**Calculated transverse speed of sound, elastic constant C13 and density of crystals of three elements**

In the table, 8 crystals of three elements are listed together with their transverse speed of sound, elastic constant C13 and density, obtained from PET-MAD-S 1.6 calculations performed in UPET.

\begin{tabular}{lrrrr}
\hline
crystal & structure & transverse speed of sound (km/s) & C13 (GPa) & density (g/cm³) \\
\hline
VSiGe & I4mm & 4.5 & 88.36 & 6.30 \\
Ga5As2P3 & R3m & 3.1 & 32.35 & 4.63 \\
In3SbP2 & P3m1 & 2.2 & 33.45 & 5.12 \\
SiGe5N8 & I-4 & 4.6 & 174.79 & 5.46 \\
Hf5GeN8 & R-3m & 3.0 & 136.01 & 10.13 \\
KTlCl2 & P-3m1 & 1.5 & 14.14 & 4.04 \\
TaSF2 & P4/mmm & 2.8 & 23.55 & 5.39 \\
Cu2AgAu & I4/mmm & 1.7 & 112.99 & 12.37 \\
\hline
\end{tabular}

- The elastic constants C13 range from 14.14 GPa for KTlCl2 to 174.79 GPa for SiGe5N8.
- When the crystals are compared in pairs, the one with the higher elastic constant C13 usually also has the higher density.
- Compare SiGe5N8 and Cu2AgAu: the elastic constant C13 is higher for SiGe5N8 (174.79 GPa against 112.99 GPa), whereas the density of SiGe5N8 is lower (5.46 g/cm³ against 12.37 g/cm³). This does not follow the tendency.
- A mean elastic constant C13 of 133.05 GPa is obtained for the 3 crystals that contain germanium, compared with 43.30 GPa for the others.